Below are gap between filled and empty levels and defect formation energy for 11 point defects in crystals that contain bromine. Every value is a calculated result. The calculations used PBEsol and were run in Quantum ESPRESSO.

```
crystal,crystal structure,defect,gap between filled and empty levels (eV),defect formation energy (eV)
AlCuBrN,I2_12_12_1,"Li interstitial, +1.6% biaxial strain in the (001) plane, cell of 33 atoms",0.00,-0.2
NaAgBrCl,R3m,"Br-on-Cl antisite, cell of 28 atoms",2.10,0.2
CrAsBr,R3m,"C interstitial, cell of 25 atoms",0.05,1.8
Ba2CuBrO2,R-3m,"O vacancy, cell of 23 atoms",1.14,4.9
CsBr,CsCl type,"Br interstitial, cell of 33 atoms",0.40,1.0
InBr,Cmcm,"Li interstitial, cell of 25 atoms",0.00,-0.4
RbBr,rock salt,"Br interstitial, cell of 33 atoms",0.00,1.4
Cs3I2Br,Cmmm,"Cs vacancy (next to 4 Br, 6 Cs and 4 I), cell of 23 atoms",0.00,3.9
Zn2PBr,R3m,"P-on-Br antisite, cell of 28 atoms",0.00,1.1
Li8P2BrCl,P2/m,"Cl-on-P antisite (site 2 of 2), cell of 24 atoms",0.00,-0.1
Cs2InAgBr3Cl3,Fmm2,"Cl vacancy (4-fold site), cell of 29 atoms",0.00,2.0
```

No clear tendency links the gap between filled and empty levels to the defect formation energy in these data. The highest defect formation energy in the table is that of the O vacancy in Ba2CuBrO2, 4.9 eV. The lowest is that of the Li interstitial in InBr, -0.4 eV. Each defect is neutral. Its energy is computed for exchange of atoms with the pure elements.